## Calculated density, formation energy, effective electron mass and minimum direct gap for crystals of space group P4/mmm

The table below lists the density, formation energy, effective electron mass and minimum direct gap of 9 crystals of space group P4/mmm. All values were calculated with PBEsol in VASP.

| crystal | density (g/cm³) | formation energy (eV/atom) | electron mass (mₑ) | minimum direct gap (eV) |
|---|---|---|---|---|
| K2NbSbO6 | 5.121 | −2.144 | 0.229 | 1.3 |
| Mg5ZnSe6 | 4.590 | −1.114 | 0.311 | 0.9 |
| CsZr2BiO6 | 7.190 | −2.585 | 0.362 | 2.6 |
| Sr3ZrHf2O9 | 6.825 | −3.436 | 0.501 | 3.7 |
| BaSrZrHfO6 | 6.894 | −3.445 | 0.506 | 3.6 |
| BaZrGa2O6 | 6.851 | −2.337 | 0.606 | 2.2 |
| LaYIn2O6 | 6.660 | −2.153 | 0.647 | 2.1 |
| Rb2PdBr4 | 3.898 | −1.303 | 0.836 | 1.3 |
| Rb2PtCl4 | 3.816 | −1.388 | 0.951 | 2.0 |

Broadly, the formation energy moves against the density: a higher density mostly goes with a lower formation energy. Compare Mg5ZnSe6 with Rb2PtCl4: the density of Mg5ZnSe6 is higher (4.590 g/cm³ against 3.816 g/cm³), while its formation energy is higher (−1.114 eV/atom against −1.388 eV/atom). This runs against the tendency. A mean density of 6.590 g/cm³ is found for the 6 crystals that contain oxygen, against 4.101 g/cm³ for all other crystals in the table.

The calculations say nothing about whether each of these crystals can actually be made, and some of them exist only on paper.